## Crystals that contain lead and their band gaps

Here are 7 crystals that contain lead. The columns show band gaps. These are calculated values. The method is PBE+U, and the program is VASP. A separate method was used for the structures. They were relaxed with PBE first. The mean atomic mass is not a calculated result. It follows from the formula.

| crystal | band gap (eV) | mean atomic mass (u) |
|---|---|---|
| HfTiPb2O6 (P4/mmm) | 2.078 | 73.68 |
| Zr2TiPb3O9 (Amm2) | 2.746 | 66.39 |
| MoPbO4 (Cmmm) | 0.696 | 61.19 |
| ZnIn2PbO6 (P-6m2) | 0.000 | 59.82 |
| ZnGa2PbO6 (P-6m2) | 0.000 | 50.80 |
| ZnAl2PbO6 (P-6m2) | 0.000 | 42.25 |
| SrAl2PbO6 (Imm2) | 0.245 | 44.48 |

The band gap tends to follow the mean atomic mass. Crystals whose mean atomic mass is higher mostly have a band gap that is larger. An exception is ZnIn2PbO6 compared with SrAl2PbO6. Its mean atomic mass is higher: 59.82 u versus 44.48 u. Its band gap is smaller: 0.000 eV versus 0.245 eV. Calculations like these leave one question open. Can each crystal actually be made? They do not say, and some crystals here are only predicted.